The table lists the band gap, electron affinity and ionisation energy of 12 films with (10-10) faces, calculated with PBE+D3(BJ) in VASP 6.6.1. Crystal structures were relaxed beforehand with PBEsol.

```
crystal         crystal structure             film  band gap (eV)  electron affinity (eV)  ionisation energy (eV)
CaMgO2(10-10)                R-3m            5.5 Å           2.15                    2.30                    4.45
GaAs(10-10)              wurtzite           13.9 Å           0.83                    4.01                    4.84
InAs(10-10)              wurtzite            3.7 Å           1.38                    3.62                    5.01
CdPbS2(10-10)                R-3m            5.8 Å           1.13                    3.89                    5.02
SiC(10-10)                 P6_3mc  8.0 Å, H-capped           2.75                    2.28                    5.03
ZnTe(10-10)              wurtzite           11.1 Å           1.72                    3.40                    5.11
CdTe(10-10)                P3_121            5.2 Å           0.67                    4.66                    5.33
Mg2ZnO3(10-10)              P-3m1            5.2 Å           1.30                    4.23                    5.52
AlInO3(10-10)            P6_3/mmc           11.3 Å           1.35                    4.21                    5.57
ZnSe(10-10)              wurtzite           13.8 Å           1.68                    3.93                    5.61
AlN(10-10)               wurtzite           16.2 Å           2.77                    2.86                    5.64
AlP(10-10)               wurtzite           16.7 Å           1.81                    3.87                    5.68
```

The data show a general trend of band gap falling with increasing electron affinity. For Mg2ZnO3(10-10) and GaAs(10-10) the trend does not hold: Mg2ZnO3(10-10) has the larger electron affinity (4.23 eV, 4.01 eV for GaAs(10-10)), and its band gap of 1.30 eV is larger than the 0.83 eV of GaAs(10-10). Among the listed crystals, band gap is largest for AlN(10-10) (2.77 eV) and smallest for CdTe(10-10) (0.67 eV).